## Table of density of states near the Fermi level and formation energy, crystals that contain tellurium

The table below lists the density of states near the Fermi level and formation energy of 8 crystals that contain tellurium, calculated with PBEsol in SIESTA 5.4.2. The column for mean atomic mass requires no calculation of the kind described above. It is determined by the formula.

```json
[
  {"crystal": "Cd2TeSe (P4/mmm)", "mean atomic mass (u)": 107.8, "DOS within 0.2 eV of the Fermi level (states/eV per atom)": 0.370, "formation energy (eV/atom)": -0.34},
  {"crystal": "Pt2TeS (P2_1/m)", "mean atomic mass (u)": 137.5, "DOS within 0.2 eV of the Fermi level (states/eV per atom)": 0.461, "formation energy (eV/atom)": -0.25},
  {"crystal": "LuTe (rock salt)", "mean atomic mass (u)": 151.3, "DOS within 0.2 eV of the Fermi level (states/eV per atom)": 0.508, "formation energy (eV/atom)": -1.12},
  {"crystal": "In4Te2SeS (I-4m2)", "mean atomic mass (u)": 103.2, "DOS within 0.2 eV of the Fermi level (states/eV per atom)": 0.427, "formation energy (eV/atom)": -0.38},
  {"crystal": "Ga5Te3S2 (I4/mmm)", "mean atomic mass (u)": 79.6, "DOS within 0.2 eV of the Fermi level (states/eV per atom)": 0.353, "formation energy (eV/atom)": -0.31},
  {"crystal": "InGeBiTe4 (I-4m2)", "mean atomic mass (u)": 129.5, "DOS within 0.2 eV of the Fermi level (states/eV per atom)": 0.418, "formation energy (eV/atom)": -0.07},
  {"crystal": "Cd3Te2Se (P-3m1)", "mean atomic mass (u)": 111.9, "DOS within 0.2 eV of the Fermi level (states/eV per atom)": 0.327, "formation energy (eV/atom)": -0.32},
  {"crystal": "BiTe (rock salt)", "mean atomic mass (u)": 168.3, "DOS within 0.2 eV of the Fermi level (states/eV per atom)": 0.769, "formation energy (eV/atom)": -0.08}
]
```

A higher mean atomic mass generally goes together with a higher density of states near the Fermi level in this table. The tendency does not hold for Cd3Te2Se and In4Te2SeS. Although the mean atomic mass of Cd3Te2Se is higher (111.9 u, compared with 103.2 u), its density of states near the Fermi level of 0.327 states/eV per atom is lower than the 0.427 states/eV per atom of In4Te2SeS. Of the crystals in the table, BiTe has the highest density of states near the Fermi level (0.769 states/eV per atom) and Cd3Te2Se the lowest (0.327 states/eV per atom).